Computed effective electron masses of crystals that contain mercury

For 7 crystals that contain mercury, the effective electron masses were calculated with TASK using GPAW, and the results are collected in the table. The calculations started from crystal structures that had been relaxed with r2SCAN. No calculation was needed for the mean atomic mass, which followed from the formula.

| crystal | structure | electron mass (mₑ) | mean atomic mass (u) |
|---|---|---|---|
| CaHgF4 | P4/mmm | 0.665 | 52.8 |
| MgHgO2 | R-3m | 0.562 | 64.2 |
| Cu4Hg2GeSnS8 | Amm2 | 0.121 | 68.9 |
| ZnHgSe2 | Pmn2_1 | 0.098 | 106.0 |
| CsYHgSe3 | Cmcm | 0.396 | 109.9 |
| GaAuHg2Se3S | Cm | 0.088 | 117.1 |
| CdHg2Se2S | Imm2 | 0.069 | 117.3 |

On the whole, the effective electron mass was smaller where the mean atomic mass was higher, although the tendency was not strict. The tendency did not hold for CsYHgSe3 and Cu4Hg2GeSnS8. Although the mean atomic mass of CsYHgSe3 was higher (109.9 u, compared with 68.9 u), its effective electron mass came out larger (0.396 mₑ, compared with 0.121 mₑ). Splitting the table gave a mean effective electron mass of 0.093 mₑ for the 3 crystals that contain sulfur and of 0.430 mₑ for the rest. Of the crystals in the table, CaHgF4 had the largest effective electron mass, at 0.665 mₑ, and CdHg2Se2S the smallest effective electron mass, at 0.069 mₑ.